For 8 crystals of space group Imm2, the table gives the band gaps as calculated with r2SCAN in Quantum ESPRESSO 7.5. All structures used here had first been relaxed with PBE. Only the mean atomic mass comes from the formula. It is not an outcome of the calculations.

| crystal | mean atomic mass (u) | band gap (eV) |
|---|---|---|
| B3PN2 | 15.24 | 1.001 |
| B5P3N2 | 17.50 | 0.766 |
| HfTi3O8 | 37.51 | 2.519 |
| ZrHfTi2O8 | 41.12 | 2.815 |
| CoNiRuSi6 | 43.02 | 0.000 |
| CoNiPtSi6 | 53.47 | 0.000 |
| Pd4S5F3 | 53.58 | 0.000 |
| NbW2Mo | 139.13 | 0.000 |

Crystals with a higher mean atomic mass tend to have a smaller band gap, though not without exception. The tendency does not hold for ZrHfTi2O8 and B3PN2. Although ZrHfTi2O8 has a higher mean atomic mass (41.12 u, compared with 15.24 u), its band gap is larger: 2.815 eV against 1.001 eV. The calculations say nothing about whether each of these crystals can be made. Some of them have so far existed only on paper.